Calculated volume per atom and maximum zone-centre phonon frequency without LO shift for crystals that contain indium

Below are the volume per atom and maximum zone-centre phonon frequency without LO shift of 15 crystals that contain indium, all computed with PBE using VASP 6.6.1.

| crystal | volume per atom (Å³) | max. phonon at Γ, no LO shift (cm⁻¹) |
|---|---|---|
| InAgAu3 (P3m1) | 21.020 | 142.0 |
| In2CdTe4 (I-4) | 37.237 | 163.3 |
| InNiCuAg (F-43m) | 15.500 | 175.4 |
| Ga3InSb4 (R3m) | 31.663 | 203.5 |
| In2Ni3Sb2 (C2/m) | 18.452 | 210.9 |
| In2AsP (R3m) | 28.009 | 288.1 |
| AlInTe3 (P6_3/mmc) | 32.462 | 291.3 |
| LiInTe2 (I-42d) | 34.073 | 305.0 |
| GaInP2 (R3m) | 23.625 | 338.0 |
| YInN2 (P4/nmm) | 13.957 | 579.0 |
| AlIn3N4 (Cmmm) | 11.964 | 580.0 |
| ZnIn4CdO8 (F-43m) | 13.908 | 591.4 |
| YAl2InN4 (P-42m) | 13.633 | 646.0 |
| RbZr2InO6 (I-42m) | 13.738 | 749.0 |
| Sc3Al2InN6 (P4mm) | 10.945 | 786.9 |

In most cases, a crystal with a higher maximum zone-centre phonon frequency without LO shift has a smaller volume per atom. Compare LiInTe2 and InAgAu3: the maximum zone-centre phonon frequency without LO shift of LiInTe2 is higher (305.0 cm⁻¹ against 142.0 cm⁻¹), but its volume per atom is larger (34.073 Å³ against 21.020 Å³). The maximum zone-centre phonon frequency without LO shift averages 648.0 cm⁻¹ among the 4 crystals that contain nitrogen and 314.4 cm⁻¹ among the rest.

With PBE, volumes are typically slightly larger than measured, and densities correspondingly slightly smaller.